## Table of surface energy and work function, films with (0001) faces that contain silicon

This table holds surface energy and work function for 7 films with (0001) faces that contain silicon, all calculated in Quantum ESPRESSO 7.5 at the PBE level.

| crystal | crystal structure | film | surface energy (J/m²) | work function (eV) |
|---|---|---|---|---|
| WSi2(0001) | P6_422 | 11.1 Å | 1.90 | 4.357 |
| AlCo2Si2(0001) | P-3m1 | 18.5 Å | 1.59 | 4.910 |
| NbSi2(0001) | P6_222 | 6.6 Å | 2.25 | 4.075 |
| ZnIr2Si2(0001) | P-3m1 | 11.0 Å | 1.30 | 5.048 |
| TaSi2(0001) | P6_222 | 6.6 Å | 2.34 | 4.198 |
| MoSi2(0001) | P6_222 | 4.4 Å | 2.06 | 4.192 |
| Pt2Si3(0001) | P6_3/mmc | 6.1 Å | 1.15 | 4.254 |

ZnIr2Si2(0001) has the largest work function, 5.048 eV. NbSi2(0001) has the smallest, 4.075 eV. Crystals with a higher surface energy mostly have a smaller work function. The tendency does not hold for AlCo2Si2(0001) and Pt2Si3(0001). Despite a higher surface energy (1.59 J/m² against 1.15 J/m²), AlCo2Si2(0001) has a larger work function, 4.910 eV against 4.254 eV.